Calculated effective electron mass and minimum direct gap of crystals of three elements

We calculated the effective electron mass and minimum direct gap of 13 crystals of three elements with PBEsol, using SIESTA 5.4.2, and collect the results in the table below. The structures entering the calculations were taken from an earlier relaxation with PBE. The column for the mean atomic mass contains values derived from the chemical formulae, not from the calculations.

```
crystal         structure  electron mass (mₑ)  mean atomic mass (u)  minimum direct gap (eV)
GaBiO3             I4/mcm               0.242                    65                    1.373
AuBS2               I-42d               0.228                    68                    1.834
YAlO3                R-3c               1.091                    33                    5.025
BaTiO3   cubic perovskite               0.573                    47                    1.841
YTaO4              P2_1/c               1.367                    56                    3.751
YGaN2                P3m1               0.128                    47                    0.990
LaNbO4             I4_1/a               3.229                    49                    4.111
NaReS4           I4_1/amd               0.653                    56                    0.371
Zr2N2O                 P1               0.902                    45                    1.849
CaSc2S4            spinel               0.612                    37                    1.874
ZrTi3O8             P-4m2               0.640                    30                    2.179
ZrGeO4              P-4m2               0.245                    38                    0.886
GaSbO4             P3_121               0.405                    43                    2.128
```

A larger effective electron mass is, for most of the crystals, accompanied by a larger minimum direct gap. For NaReS4 and AuBS2 the trend is reversed: NaReS4 has the larger effective electron mass of the two (0.653 mₑ against 0.228 mₑ), while its minimum direct gap is smaller (0.371 eV against 1.834 eV).

A mean minimum direct gap of 3.255 eV is found for the 3 crystals that contain yttrium, and one of 1.845 eV for all others. With a minimum direct gap of 5.025 eV, YAlO3 stands at the upper end of the range, while NaReS4, at 0.371 eV, marks the lower end.